Computed density of states near the Fermi level and change in volume per atom across tungsten-doped crystals

For 17 tungsten-doped crystals, I calculated density of states near the Fermi level and change in volume per atom with PBE in GPAW, and the table collects them.

```
crystal     crystal structure                     defect  DOS within 0.4 eV of the Fermi level (states/eV per atom)  change in volume (%)
MoSiGe                   I4mm  W-doped, cell of 27 atoms                                                      0.195                 0.075
Mo                        bcc  W-doped, cell of 32 atoms                                                      0.672                 0.074
ZrTiN2                   R-3m  W-doped, cell of 28 atoms                                                      0.414                 0.067
MoGe2                  I4/mmm  W-doped, cell of 27 atoms                                                      0.272                 0.057
Cu3AsSe4                I-42m  W-doped, cell of 32 atoms                                                      0.390                 0.024
TiGa5Co                P4/mmm  W-doped, cell of 28 atoms                                                      0.511                -0.158
HfNbGa4                  Pmmm  W-doped, cell of 36 atoms                                                      0.479                -0.366
Nb3Ga                   Pm-3n  W-doped, cell of 32 atoms                                                      1.250                -0.449
TaNbCo6                P4/mmm  W-doped, cell of 32 atoms                                                      1.041                -0.467
TaC                 rock salt  W-doped, cell of 32 atoms                                                      0.316                -0.473
Ta2NbGe6                 C222  W-doped, cell of 36 atoms                                                      0.350                -0.491
TaNb2C3                 P-3m1  W-doped, cell of 24 atoms                                                      0.349                -0.632
Ta2NbAl9                 Fmmm  W-doped, cell of 36 atoms                                                      0.197                -0.657
Hf7TiC4N4                Pmm2  W-doped, cell of 32 atoms                                                      0.253                -1.125
SrNbRu2Si2               P4mm  W-doped, cell of 24 atoms                                                      0.728                -1.407
HfTa2C3                 P-3m1  W-doped, cell of 24 atoms                                                      0.304                -1.620
HfTiSi4                  F222  W-doped, cell of 36 atoms                                                      0.309                -1.730
```

No clear trend links density of states near the Fermi level to change in volume per atom in this set. Take W-doped MoSiGe and W-doped Ta2NbAl9: almost equal in density of states near the Fermi level, at 0.195 states/eV per atom and 0.197 states/eV per atom, but clearly apart in change in volume per atom, at 0.075 % and -0.657 %.